The table lists 9 crystals with the zinc-blende structure with their density and shortest interatomic distance. All values were calculated with PBE in the unnamed plane-wave code.

```
crystal  density (g/cm³)  shortest distance (Å)
BiP                 5.80                  2.815
AlSb                4.09                  2.696
SbAs                4.67                  2.831
InSb                5.38                  2.873
GaP                 4.01                  2.384
CdSe                5.34                  2.683
AgI                 5.35                  2.870
GaSb                5.30                  2.690
AlAs                3.60                  2.480
```

The shortest interatomic distance is largest for InSb (2.873 Å) and smallest for GaP (2.384 Å). As a rule, the shortest interatomic distance is larger where the density is higher. The rule does not always hold. AgI and BiP are a counterexample. With 5.80 g/cm³ against 5.35 g/cm³, BiP has the higher density. But its shortest interatomic distance is smaller: 2.815 Å, against 2.870 Å for AgI. In the series AlSb 2.696 Å, GaSb 2.690 Å, InSb 2.873 Å, one element moves down its group. The shortest interatomic distance does not change in one direction.

The volumes here come from PBE, which usually makes them slightly too large. The densities are therefore slightly too low.